### Films that contain cobalt, density of states near the Fermi level, mean nearest-neighbour distance, work function and surface energy

For 10 films that contain cobalt I computed the density of states near the Fermi level, mean nearest-neighbour distance, work function and surface energy using PBEsol as implemented in the unnamed code. The values are collected below.

| crystal | crystal structure | film | DOS within 0.2 eV of the Fermi level (states/eV per atom) | mean nearest-neighbour distance (Å) | work function (eV) | surface energy (J/m²) |
|---|---|---|---|---|---|---|
| CoPt3(111) | Cu3Au type | 8.8 Å | 1.506 | 2.65 | 5.5 | 1.939 |
| Al3CoRu2(100) | Cmmm | 8.3 Å | 0.935 | 2.51 | 4.8 | 2.546 |
| KMnCoAs2(100) | I-4m2 | 7.6 Å | 0.392 | 2.50 | 3.8 | 1.000 |
| Co4Pd3(100) | C2/m | 15.6 Å | 1.022 | 2.46 | 4.8 | 2.281 |
| Co3Ni2Pt(001) | I4_1/amd | 15.8 Å | 1.223 | 2.46 | 4.8 | 2.877 |
| AlCoAg(110) | I4mm | 8.2 Å | 0.820 | 2.44 | 4.7 | 1.763 |
| Fe5CoNi4(110) | P2/m | 6.4 Å | 0.982 | 2.39 | 4.6 | 2.866 |
| ZrHfCo4Si4(010) | C2/m | 5.5 Å | 1.015 | 2.31 | 4.6 | 2.867 |
| FeCo8(100) | I4/mmm | 3.7 Å | 1.561 | 2.30 | 4.5 | 2.966 |
| CoCuSi2(010) | Pmc2_1 | 11.3 Å | 0.502 | 2.28 | 4.1 | 1.923 |

FeCo8(100) has the highest density of states near the Fermi level in the table, 1.561 states/eV per atom, and KMnCoAs2(100) the lowest, 0.392 states/eV per atom. Where the density of states near the Fermi level is higher, the surface energy tends to be higher too, with some exceptions. An exception I find is CoPt3(111), whose density of states near the Fermi level (1.506 states/eV per atom) is higher than that of Fe5CoNi4(110) (0.982 states/eV per atom) while its surface energy (1.939 J/m²) is lower than that of Fe5CoNi4(110) (2.866 J/m²).